### Maximum shift of a host atom and gap between filled and empty levels of point defects in crystals that contain oxygen

This table holds the calculated maximum shift of a host atom and gap between filled and empty levels of 15 point defects in crystals that contain oxygen. The calculations were done in the unnamed plane-wave code at the r2SCAN+rVV10 level.

| crystal | crystal structure | defect | max. shift of a host atom (Å) | gap between filled and empty levels (eV) |
|---|---|---|---|---|
| Ti3O | P-31c | B interstitial, cell of 49 atoms | 0.0 | 0.000 |
| Na7Al3O8 | P-1 | Li interstitial, cell of 37 atoms | 1.4 | 0.000 |
| Mg6NiO8 | Fm-3m | O vacancy (6-fold site), cell of 59 atoms | 0.2 | 0.000 |
| Zr2N2O | P2_1/m | O vacancy, cell of 39 atoms | 0.5 | 0.000 |
| Na2O | antifluorite | Cu interstitial, cell of 49 atoms | 1.2 | 0.000 |
| Cd2SiGeO6 | R3 | H interstitial, cell of 41 atoms | 0.7 | 0.000 |
| CoMoTeO6 | – | Co vacancy, sheet, cell of 35 atoms | 0.3 | 0.064 |
| NiO2 | P-3m1 | F interstitial, cell of 28 atoms | 0.2 | 0.239 |
| CrO3 | Ama2 | O vacancy (site 1 of 3), cell of 31 atoms | 1.3 | 0.557 |
| YTaPb2O6 | Amm2 | Pb vacancy, cell of 29 atoms | 0.7 | 0.928 |
| CoAgO2 | P6_3/mmc | O vacancy, cell of 31 atoms | 0.6 | 1.064 |
| MgZn3Cd2O6 | Cm | O interstitial, cell of 37 atoms | 0.8 | 1.083 |
| La2AlFeO6 | R-3 | Fe-on-La antisite, cell of 40 atoms | 0.4 | 1.106 |
| YTaO4 | P2/c | O vacancy (4-fold site), cell of 23 atoms | 0.1 | 1.504 |
| ScInSiGeO7 | P1 | Ge interstitial, cell of 34 atoms | 1.4 | 2.501 |

There is no clear connection between the maximum shift of a host atom and the gap between filled and empty levels of these crystals.